We calculated the birefringence, static permittivity, refractive index and minimum optical phonon frequency of 11 crystals of space group P3m1 that contain oxygen with PBE, using VASP, and collected the results in the table.

| crystal | birefringence, extraordinary less ordinary index | static relative permittivity | long-wavelength refractive index | min. optical phonon at Γ (cm⁻¹) |
|---|---|---|---|---|
| LiYSO | 0.320 | 11.62 | 2.11 | 123 |
| ZnBeO2 | 0.053 | 10.30 | 1.96 | 179 |
| LaLuO3 | -0.043 | 23.58 | 2.12 | 94 |
| LaYO3 | -0.049 | 24.30 | 2.15 | 113 |
| LaScO3 | -0.053 | 25.68 | 2.23 | 124 |
| YScO3 | -0.069 | 24.54 | 2.18 | 149 |
| LuScO3 | -0.072 | 24.50 | 2.17 | 141 |
| LuAlO3 | -0.099 | 10.66 | 1.93 | 116 |
| YAlO3 | -0.100 | 11.75 | 1.98 | 128 |
| LaAlO3 | -0.112 | 20.87 | 2.12 | 108 |
| Ba2SrTi3O9 | -0.123 | 46.67 | 2.38 | 92 |

The refractive index ranges from 1.93 for LuAlO3 up to 2.38 for Ba2SrTi3O9. Where the static permittivity is higher, the refractive index is usually higher too. One pair that goes against it is LuAlO3 (static permittivity 10.66, refractive index 1.93) and ZnBeO2 (static permittivity 10.30, refractive index 1.96). LuAlO3 has the higher static permittivity, yet its refractive index is lower. The 3 crystals that contain aluminium have a mean refractive index of 2.01, the others one of 2.16.